### Computed net spin moment per atom, work function and surface energy in films with (010) faces that contain cobalt

This table gives calculated values of the net spin moment per atom, work function and surface energy for 13 films with (010) faces that contain cobalt. The calculations used PBEsol as implemented in VASP.

| crystal | crystal structure | film | net moment per atom (μB) | work function (eV) | surface energy (J/m²) |
|---|---|---|---|---|---|
| InCoAuBi(010) | Pmn2_1 | 14.2 Å | 0.08 | 4.180 | 1.01 |
| AlCo2Ir(010) | Immm | 8.2 Å | 0.81 | 4.885 | 2.14 |
| NaCoO2(010) | Pmmn | 6.5 Å | 0.50 | 3.790 | 0.44 |
| CoNiRu(010) | P2_1/m | 3.8 Å | 0.69 | 4.556 | 2.93 |
| CdCoF4(010) | Cmmm | 13.9 Å | 0.50 | 5.425 | 0.44 |
| Fe5Co(010) | Cmmm | 6.0 Å | 2.49 | 4.969 | 2.88 |
| Co2Pd4Si3(010) | Amm2 | 5.2 Å | 0.17 | 4.835 | 2.21 |
| Co2Ge(010) | Pnma | 3.8 Å | 0.89 | 4.620 | 1.86 |
| CoNiCu(010) | Imm2 | 5.3 Å | 0.79 | 4.934 | 2.45 |
| MnFeCo2(010) | Imm2 | 6.0 Å | 2.30 | 4.824 | 2.65 |
| FeCo(010) | Cmmm | 16.0 Å | 2.17 | 5.026 | 2.63 |
| Co3PdPt2O6(010) | C2/m | 8.4 Å | 0.14 | 4.630 | 1.76 |
| Mn2CoNiP2(010) | P2_1/m | 3.4 Å | 1.19 | 4.615 | 2.24 |

The surface energy generally follows the net spin moment per atom. A larger net spin moment per atom usually comes with a higher surface energy, though not in every case. One counterexample is Mn2CoNiP2(010), whose net spin moment per atom of 1.19 μB is larger than that of CoNiRu(010) (0.69 μB), although its surface energy, 2.24 J/m², is lower than the 2.93 J/m² of CoNiRu(010).